I ran PBEsol calculations in GPAW for 13 crystals that contain tin, and the table gives the resulting density and mean nearest-neighbour distance.

| crystal | density (g/cm³) | mean nearest-neighbour distance (Å) |
|---|---|---|
| Sn4Se3S (Imma) | 6.06 | 2.9118 |
| Ge3SnSe4 (R3m) | 5.81 | 2.6888 |
| Si4Ge3Sn (Pmm2) | 4.10 | 2.4283 |
| HfGeSn2P4 (Cm) | 5.01 | 2.4073 |
| GeSn3C2 (Cm) | 6.45 | 2.2646 |
| HgSnN2 (P3m1) | 8.93 | 2.1020 |
| Mg2TiSnO6 (P4/mmm) | 4.36 | 2.0643 |
| HfSnO4 (Pnc2) | 8.30 | 2.0343 |
| NbSi2SnC2 (P3m1) | 5.51 | 2.0276 |
| HfSnO4 (I4_1/a) | 8.90 | 2.0084 |
| Si4GeSnC2 (Cm) | 4.14 | 1.9695 |
| HfTiSn2O8 (I-42m) | 7.49 | 1.9593 |
| MgZnGeSnO6 (R3) | 5.89 | 1.9571 |

The mean nearest-neighbour distance ranged from 1.9571 Å for MgZnGeSnO6 up to 2.9118 Å for Sn4Se3S. Across these crystals, knowing the density told little about the mean nearest-neighbour distance. A close pair in density was Ge3SnSe4 and MgZnGeSnO6, at 5.81 g/cm³ and 5.89 g/cm³. Their mean nearest-neighbour distance was not close at all: 2.6888 Å and 1.9571 Å.

These results said nothing about whether each crystal can actually be made. Some of them exist only on paper.